**Calculated band gap and ionisation energy for films with (11-20) faces**

For 8 films with (11-20) faces I calculated the band gap and ionisation energy with r2SCAN+rVV10, using the unnamed code, and collected the results in the table below.

```
crystal               crystal structure                     film  band gap (eV)  ionisation energy (eV)
Sc2Tl5Bi3Te10(11-20)                  –  11 Å, Sc at the surface          0.704                    4.77
SrCaCu2P2(11-20)                  P-3m1                    4.0 Å          1.015                    3.52
LaY4N5(11-20)                      R-3m                    7.0 Å          1.128                    2.84
YScIn2N4(11-20)                       –    7 Å, Y at the surface          1.464                    4.25
Si5Ge(11-20)                       P3m1          5.9 Å, H-capped          1.698                    4.94
MgZnO2(11-20)                       R3m                    6.5 Å          2.348                    5.66
Si2Ge(11-20)                       P3m1          3.9 Å, H-capped          2.384                    5.16
ZnS(11-20)                     wurtzite                    7.7 Å          3.239                    6.48
```

- Band gap and ionisation energy broadly move in the same direction in this set: a larger band gap tends to come with a higher ionisation energy.
- Compare LaY4N5(11-20) with Sc2Tl5Bi3Te10(11-20). Although LaY4N5(11-20) has the larger band gap, 1.128 eV against 0.704 eV, its ionisation energy of 2.84 eV is lower than that of Sc2Tl5Bi3Te10(11-20), 4.77 eV.
- Of all the entries, Sc2Tl5Bi3Te10(11-20) has the smallest band gap (0.704 eV), while ZnS(11-20) has the largest (3.239 eV).